This table holds calculated values for 9 crystals of space group P4/nmm. It gives their mean nearest-neighbour distance and density. r2SCAN in VASP 6.6.1 was used.

| crystal | mean nearest-neighbour distance (Å) | density (g/cm³) |
|---|---|---|
| Na2BrCl | 2.80 | 2.8 |
| WS3 | 2.21 | 3.9 |
| PbBrCl | 2.91 | 5.9 |
| LaYN2 | 2.43 | 6.3 |
| MoSeO | 2.30 | 6.8 |
| CaCdBiF | 2.71 | 6.9 |
| TiWSi4 | 2.61 | 6.9 |
| MgAu | 2.74 | 10.0 |
| TaPtGe | 2.62 | 14.6 |

The largest value of the mean nearest-neighbour distance is 2.91 Å, for PbBrCl. The smallest is 2.21 Å, for WS3. The mean nearest-neighbour distance and the density show no clear relation in this table.